## Band gaps of crystals of space group R3m that contain oxygen

Below are the band gaps of 11 crystals of space group R3m that contain oxygen. The values come from HSE06 calculations done in the unnamed plane-wave code, not from measurement. The column with the mean atomic mass needs no calculation, since the formula fixes it.

<table>
<tr><th>crystal</th><th>mean atomic mass (u)</th><th>band gap (eV)</th></tr>
<tr><td>MgO</td><td>20</td><td>5.2</td></tr>
<tr><td>KNbO3</td><td>36</td><td>3.9</td></tr>
<tr><td>MgGaInO4</td><td>39</td><td>3.8</td></tr>
<tr><td>ZnO</td><td>41</td><td>2.5</td></tr>
<tr><td>RbNbO3</td><td>45</td><td>4.2</td></tr>
<tr><td>PbTiO3</td><td>61</td><td>3.6</td></tr>
<tr><td>LaSbO3</td><td>62</td><td>4.8</td></tr>
<tr><td>CdO</td><td>64</td><td>1.1</td></tr>
<tr><td>PbZrO3</td><td>69</td><td>4.2</td></tr>
<tr><td>SnPbO3</td><td>75</td><td>2.6</td></tr>
<tr><td>HfPbO3</td><td>87</td><td>4.2</td></tr>
</table>

The band gap ranges from 1.1 eV for CdO to 5.2 eV for MgO. Sorting by the mean atomic mass does not put the band gap in any recognisable order here.